The band gaps shown here for 9 crystals that contain cadmium come from HSE06 calculations run in VASP. For the structures, we relied on a prior relaxation with r2SCAN. The mean atomic mass isn't a calculated result. It follows directly from the formula.

<table>
<tr><th>crystal</th><th>structure</th><th>mean atomic mass (u)</th><th>band gap (eV)</th></tr>
<tr><td>Cd3P2</td><td>Pn-3m</td><td>79.8</td><td>0.000</td></tr>
<tr><td>CdHgTeS</td><td>Pmm2</td><td>118.2</td><td>0.570</td></tr>
<tr><td>CdAu2GeTe4</td><td>Pmm2</td><td>136.2</td><td>0.000</td></tr>
<tr><td>Cd2TeSe</td><td>P4/nmm</td><td>107.8</td><td>0.000</td></tr>
<tr><td>CdCu2GeTe4</td><td>I-42m</td><td>102.8</td><td>0.679</td></tr>
<tr><td>LaScCdO4</td><td>I4mm</td><td>51.5</td><td>2.292</td></tr>
<tr><td>Ti3ZnCdO8</td><td>R3m</td><td>34.6</td><td>3.559</td></tr>
<tr><td>MgZn2CdO4</td><td>Amm2</td><td>41.4</td><td>2.283</td></tr>
<tr><td>Zn3CdS4</td><td>P-43m</td><td>54.6</td><td>2.959</td></tr>
</table>

For the 3 crystals that contain zinc, the mean band gap comes to 2.934 eV. The remaining crystals average 0.590 eV. There is a general tendency here: the mean atomic mass is mostly lower where the band gap is larger. CdHgTeS doesn't follow this tendency: its band gap is larger than that of Cd3P2 (0.570 eV against 0.000 eV), yet its mean atomic mass is higher (118.2 u against 79.8 u). Keep in mind that these results say nothing about whether each crystal can be made. Some are known only from calculations.